A table of mean nearest-neighbour distance, electron affinity and ionisation energy for films with (11-20) faces

The 21 films with (11-20) faces in the table were treated with PBEsol in GPAW 26.7.0, and their mean nearest-neighbour distance, electron affinity and ionisation energy are given as calculated.

| crystal | crystal structure | film | mean nearest-neighbour distance (Å) | electron affinity (eV) | ionisation energy (eV) |
|---|---|---|---|---|---|
| Mg5Zn3Cu2O10(11-20) | – | 8 Å, Cu at the surface | 1.91 | 4.5 | 4.775 |
| B3AsP2(11-20) | P3m1 | 6.5 Å | 1.93 | 5.1 | 5.570 |
| YAlN2(11-20) | R-3m | 6.4 Å | 1.97 | 2.0 | 3.304 |
| SnGeSiC(11-20) | R3m | 7.4 Å | 2.05 | 4.4 | 4.543 |
| InBP2(11-20) | R3m | 7.3 Å | 2.08 | 4.5 | 5.027 |
| AlBAs2(11-20) | R3m | 5.5 Å | 2.09 | 3.9 | 4.327 |
| HfC(11-20) | P6_3mc | 5.7 Å | 2.16 | 3.4 | 3.497 |
| ZnS(11-20) | P6_3mc | 5.7 Å | 2.26 | 3.5 | 6.169 |
| GaBSb2(11-20) | P3m1 | 4.0 Å | 2.29 | 4.2 | 5.079 |
| GaP(11-20) | wurtzite | 5.8 Å | 2.35 | 4.6 | 5.699 |
| MgZnPI(11-20) | P3m1 | 4.3 Å | 2.37 | 3.4 | 5.601 |
| LiInAsCl(11-20) | R3m | 4.2 Å | 2.42 | 3.3 | 5.394 |
| AlAs(11-20) | wurtzite | 8.1 Å | 2.43 | 3.9 | 5.545 |
| AlInAsP(11-20) | R3m | 6.1 Å | 2.43 | 4.9 | 5.311 |
| GaAlAs2(11-20) | R3m | 16.0 Å | 2.45 | 4.3 | 5.144 |
| AlInSbP(11-20) | R3m | 10.7 Å | 2.47 | 4.3 | 5.024 |
| Ti2Pt2SiGe(11-20) | R3m | 8.3 Å | 2.47 | 4.2 | 4.276 |
| Cd2PCl(11-20) | R3m | 8.6 Å | 2.49 | 4.4 | 5.392 |
| GaIn2As3(11-20) | P3m1 | 4.2 Å | 2.50 | 3.7 | 5.177 |
| In2SbAs(11-20) | P3m1 | 4.4 Å | 2.63 | 3.7 | 5.155 |
| InAuTe2(11-20) | P3m1 | 9.1 Å | 2.73 | 4.2 | 5.105 |

Ranked by mean nearest-neighbour distance, the crystals show no orderly sequence in ionisation energy. Among these crystals, the mean nearest-neighbour distance is largest for InAuTe2(11-20) (2.73 Å) and smallest for Mg5Zn3Cu2O10(11-20) (1.91 Å).